### Computed volume per atom, maximum zone-centre phonon frequency without LO shift and minimum optical phonon frequency for crystals of space group C222

For 15 crystals of space group C222, the table gives the volume per atom, maximum zone-centre phonon frequency without LO shift and minimum optical phonon frequency as calculated with MACE-MPA-0 in MACE.

| crystal | volume per atom (Å³) | max. phonon at Γ, no LO shift (cm⁻¹) | min. optical phonon at Γ (cm⁻¹) |
|---|---|---|---|
| HfTiV2O8 | 12.256 | 762 | −312 |
| Ti2TaCo6 | 12.574 | 242 | −61 |
| HfTiNb2O8 | 13.109 | 567 | 60 |
| Ti3Al4Co3Cu2 | 13.701 | 421 | −46 |
| Zr2TiNbO8 | 13.783 | 675 | −65 |
| Zr2HfVO8 | 13.938 | 732 | −63 |
| Ta2VSi6 | 13.969 | 409 | 132 |
| Ta2MoSi6 | 14.138 | 402 | 133 |
| Al4Cu2W3 | 14.500 | 353 | −99 |
| NbAl6W2 | 15.722 | 326 | −67 |
| Ge3Sn9O16 | 15.746 | 546 | 51 |
| Hf2CO6 | 17.634 | 995 | −74 |
| Ti2GeO6 | 19.179 | 925 | −51 |
| CuAg3Au8 | 20.309 | 197 | −43 |
| ZrHf2O6 | 25.477 | 887 | −35 |

ZrHf2O6 has the largest volume per atom in the table (25.477 Å³), and HfTiV2O8 has the smallest volume per atom (12.256 Å³). The minimum optical phonon frequency and the volume per atom show no clear relation in this table. Negative frequencies in the table denote imaginary modes, indicating that the structure is not stable in this form.